Results for films that contain palladium: calculated surface energy and mean nearest-neighbour distance

The table below lists the surface energy and mean nearest-neighbour distance of 17 films that contain palladium, calculated with MACE-MPA-0 in MACE 0.3.16.

| crystal | crystal structure | film | surface energy (J/m²) | mean nearest-neighbour distance (Å) |
|---|---|---|---|---|
| PdPb2(101) | I4/mcm | 11.3 Å | 0.5 | 2.8918 |
| In3Pd2(11-20) | P-3m1 | 4.5 Å | 0.7 | 2.7764 |
| ScInPdPt(110) | F-43m | 6.9 Å | 1.0 | 2.7706 |
| PdPt(110) | P4/mmm | 5.8 Å | 1.8 | 2.7496 |
| Pd3Pt2(100) | C2/m | 12.1 Å | 1.7 | 2.7417 |
| NiPdSn4(101) | P4/mmm | 3.7 Å | 0.5 | 2.6985 |
| CuPd3Sn4(10-10) | P-3m1 | 7.1 Å | 0.7 | 2.6728 |
| SrPdAs(11-20) | P6_3/mmc | 4.2 Å | 0.9 | 2.6075 |
| Ni3Pd2(001) | Immm | 20.3 Å | 1.6 | 2.5109 |
| NiPd(11-20) | WC type | 9.3 Å | 1.6 | 2.4942 |
| PdSe2(010) | Pa-3 | 9.4 Å | 0.2 | 2.4611 |
| Pd2SiGe(010) | Pmc2_1 | 6.3 Å | 1.4 | 2.4144 |
| PdPtSi2(100) | Pmn2_1 | 7.2 Å | 1.4 | 2.4083 |
| NiPdSi2(100) | P2_1 | 13.6 Å | 1.1 | 2.3810 |
| Ni2Pd3PtSi3(010) | Amm2 | 21.2 Å | 1.7 | 2.3647 |
| NiPdSiGe(100) | Pmn2_1 | 5.0 Å | 1.3 | 2.3495 |
| Cs2PdC2(11-20) | P-3m1 | 8.6 Å | 0.3 | 2.1698 |

The largest mean nearest-neighbour distance in the table belongs to PdPb2(101), with 2.8918 Å. At the other end of the range lies Cs2PdC2(11-20), with 2.1698 Å. Within this set, the mean nearest-neighbour distance offers no reliable guide to the surface energy. A comparison of In3Pd2(11-20) and PdPt(110) shows that a nearly equal mean nearest-neighbour distance (2.7764 Å, 2.7496 Å) can go with a clearly different surface energy (0.7 J/m², 1.8 J/m²).